Table of volume per atom and effective electron mass, crystals of three elements

The table lists the volume per atom and effective electron mass of 10 crystals of three elements. All values were calculated with PBEsol in SIESTA 5.4.2.

| crystal | structure | volume per atom (Å³) | electron mass (mₑ) |
|---|---|---|---|
| CaMoO4 | I4_1/a | 12.8 | 2.646 |
| Zr3HfO8 | Cm | 14.7 | 2.314 |
| TiZnCl6 | R-3 | 20.9 | 1.578 |
| TiSi3O8 | P2/m | 8.5 | 1.094 |
| HfSiO4 | P-6m2 | 23.1 | 0.589 |
| CaSO4 | Cmcm | 12.6 | 0.532 |
| Si5GeN8 | Pm | 10.9 | 0.508 |
| LiAlO2 | P4_12_12 | 10.6 | 0.462 |
| NaMgSb | P4/nmm | 27.2 | 0.389 |
| Mg3Cd3P4 | P-42m | 22.6 | 0.058 |

Of all entries, CaMoO4 shows the largest effective electron mass, 2.646 mₑ. At the other end is Mg3Cd3P4, with 0.058 mₑ. In this set, the volume per atom does not follow the effective electron mass.